Below are the band gap, ionisation energy and electron affinity of 11 films that contain selenium. All values come from HSE06@PBE calculations run in GPAW. As input, the calculations used structures previously relaxed with LDA.

| crystal | crystal structure | film | band gap (eV) | ionisation energy (eV) | electron affinity (eV) |
|---|---|---|---|---|---|
| Ag2Se(100) | Cmcm | 9.0 Å | 1.36 | 6.0 | 4.604 |
| LiSbSe2(010) | Cm | 8.4 Å | 0.39 | 4.9 | 4.511 |
| Ag6SeO2(111) | – | 8 Å, Se at the surface | 1.95 | 6.1 | 4.139 |
| PbSe(110) | rock salt | 17.4 Å | 0.97 | 4.8 | 3.798 |
| MgHgSe2(11-20) | P3m1 | 6.4 Å | 2.56 | 6.3 | 3.708 |
| Cd2SeS(100) | Pmn2_1 | 6.2 Å | 2.81 | 6.5 | 3.692 |
| Zn2CdSe3(11-20) | P3m1 | 6.1 Å | 2.77 | 6.3 | 3.484 |
| MgZnSe2(11-20) | R3m | 8.1 Å | 3.36 | 6.6 | 3.224 |
| K2Se3(110) | Cmc2_1 | 12.0 Å | 1.73 | 4.8 | 3.062 |
| Mg2SeS(11-20) | R3m | 6.1 Å | 3.80 | 6.6 | 2.829 |
| K2Se(111) | antifluorite | 4.3 Å | 2.72 | 3.9 | 1.196 |

For the rest of the table the mean ionisation energy is 5.4 eV, whereas the 3 crystals that contain magnesium average 6.5 eV. Looking across the table, ionisation energy and band gap tend to rise together, although the trend is not strict. The trend does not hold for Ag2Se(100) and K2Se(111). Although Ag2Se(100) has the higher ionisation energy (6.0 eV against 3.9 eV), its band gap is smaller: 1.36 eV against 2.72 eV.